**Results for crystals that contain lutetium, band gap, volume per atom and formation energy**

What follows is a table of band gap, volume per atom and formation energy for 21 crystals that contain lutetium, computed with r2SCAN in the unnamed code.

```
crystal         structure  band gap (eV)  volume per atom (Å³)  formation energy (eV/atom)
Lu3Ru2             P6_3/m           0.00                 21.99                       −0.33
Lu2Ga8Fe           P4/mmm           0.00                 16.99                       −0.40
Lu3Sc5Se            P-62m           0.00                 24.75                       −0.41
NaLuRhSb            P-43m           0.00                 20.73                       −0.51
LuNi2B2C           I4/mmm           0.00                 10.40                       −0.58
LuRuB4               Pbam           0.00                  9.79                       −0.70
NaLi2Lu3Rh3Sb3       Imm2           0.69                 17.92                       −0.81
Lu2GaP3             P-6m2           0.00                 20.10                       −0.98
K2LuAgCl6           Fm-3m           4.10                 28.89                       −2.06
LuBiO4               C2/c           0.99                 12.72                       −2.18
LaLuSe3              Pnma           2.21                 27.50                       −2.24
Lu2Si3N4O3        P-42_1m           3.11                 11.43                       −2.29
LuInO3               R-3c           1.91                 13.83                       −2.67
Lu2WMoO8             Immm           0.00                 12.63                       −2.84
LaLuGa2O6           I-42m           4.38                 11.20                       −2.88
LuO2               P4/nmm           0.00                 10.70                       −2.93
LuScTa2O8           I-4m2           4.49                 13.55                       −3.31
Lu3GaO6               R-3           4.44                 12.75                       −3.41
LaLu3Al4O12         Im-3m           3.73                 10.04                       −3.45
La3LuAl4O12         Im-3m           3.93                 10.59                       −3.56
LuAlO3                R3c           6.07                 10.00                       −3.56
```

Mostly, the crystals with a higher formation energy show a smaller band gap. K2LuAgCl6 goes against this: its formation energy is higher than that of LuO2 (−2.06 eV/atom against −2.93 eV/atom), yet its band gap is larger, 4.10 eV against 0.00 eV. NaLi2Lu3Rh3Sb3 and Lu2WMoO8 break the pattern as well. The formation energy of NaLi2Lu3Rh3Sb3 is higher, at −0.81 eV/atom compared with −2.84 eV/atom, but its band gap (0.69 eV) is larger than that of Lu2WMoO8 (0.00 eV).